### Ionisation energy and minimum direct gap of films that contain phosphorus, calculated

The table gives ionisation energy and minimum direct gap of 8 films that contain phosphorus. These are calculated values, obtained with optB88-vdW in CP2K. All geometries come from a prior relaxation with PBEsol.

| crystal | crystal structure | film | ionisation energy (eV) | minimum direct gap (eV) |
|---|---|---|---|---|
| Al2InP3(100) | I-4m2 | 4.0 Å | 6.0 | 2.119 |
| Mg3P2(10-11) | P-3m1 | 12.5 Å | 5.9 | 1.398 |
| Ga5As4P(11-20) | R3m | 7.9 Å | 5.2 | 1.346 |
| AlTlAsP(11-20) | P3m1 | 8.2 Å | 5.5 | 1.182 |
| In5SbP4(100) | I-4m2 | 4.3 Å | 4.8 | 1.047 |
| Ga2PN(11-20) | R3m | 7.0 Å | 5.5 | 1.026 |
| BaZn2P2(101) | I4/mmm | 7.6 Å | 4.9 | 0.698 |
| Sr2ZnAsP(100) | Cmc2_1 | 6.3 Å | 3.8 | 0.216 |

- The minimum direct gap ranges from 0.216 eV for Sr2ZnAsP(100) to 2.119 eV for Al2InP3(100).
- Sorting by ionisation energy roughly sorts by minimum direct gap too. A higher ionisation energy mostly means a larger minimum direct gap.
- Ga2PN(11-20) and Ga5As4P(11-20) go against this. Ga2PN(11-20) has the higher ionisation energy (5.5 eV against 5.2 eV), yet its minimum direct gap is smaller: 1.026 eV against 1.346 eV.